We calculated Debye temperature and mean nearest-neighbour distance for 8 crystals of space group Pbam. The method was MACE-MPA-0 and the program was MACE. The results are collected in the table below.

| crystal | elastic Debye temperature (K) | mean nearest-neighbour distance (Å) |
|---|---|---|
| Ca2GeO4 | 579 | 2.0564 |
| Zn2SiO4 | 520 | 1.8745 |
| Ca2SnO4 | 505 | 2.1826 |
| Ca2PbO4 | 407 | 2.2534 |
| Cd2SnO4 | 347 | 2.1615 |
| Ba2SnO4 | 308 | 2.2889 |
| Al2Ga2Bi2S9 | 261 | 2.3530 |
| Nb2Se5 | 127 | 2.4720 |

Sorting the rows by mean nearest-neighbour distance reveals a pattern. Crystals whose mean nearest-neighbour distance is larger tend to have a Debye temperature that is lower, though not in every case. Ca2GeO4 and Zn2SiO4 go against this tendency. Ca2GeO4 has the larger mean nearest-neighbour distance of the two (2.0564 Å and 1.8745 Å), but its Debye temperature of 579 K is higher than that of Zn2SiO4, which is 520 K. Down the group, the mean nearest-neighbour distance increases at every step: Ca2GeO4 2.0564 Å, Ca2SnO4 2.1826 Å, Ca2PbO4 2.2534 Å.